Using SevenNet-l3i5 as implemented in SevenNet 0.13.0, the bulk modulus, shear modulus and elastic constant C11 were calculated for 10 crystals of space group R3m. The results are shown below.

| crystal | bulk modulus (GPa) | shear modulus (GPa) | C11 (GPa) |
|---|---|---|---|
| ZrHf4CN4 | 259.40 | 129.9 | 430.45 |
| Ga2CO | 131.20 | 58.1 | 270.09 |
| MgScGaO4 | 151.33 | 62.9 | 233.73 |
| ZrSnPb2O6 | 114.32 | 48.9 | 209.72 |
| TiCrNi2Sb2 | 125.85 | 46.7 | 184.67 |
| Zn2Hg3Se2S3 | 51.85 | 16.0 | 75.47 |
| GaHgSbS | 35.23 | 16.4 | 56.16 |
| GaHgSbSe | 33.76 | 15.3 | 54.08 |
| GaHgSbTe | 31.41 | 13.3 | 52.76 |
| MgSnBi2 | 23.73 | 3.2 | 27.32 |

On the whole, a higher elastic constant C11 goes with a higher bulk modulus in this table. Not every pair follows this. Although Ga2CO has a higher elastic constant C11 than MgScGaO4 (270.09 GPa against 233.73 GPa), its bulk modulus is lower (131.20 GPa against 151.33 GPa). The elastic constant C11 decreases steadily down the group: GaHgSbS 56.16 GPa, GaHgSbSe 54.08 GPa, GaHgSbTe 52.76 GPa.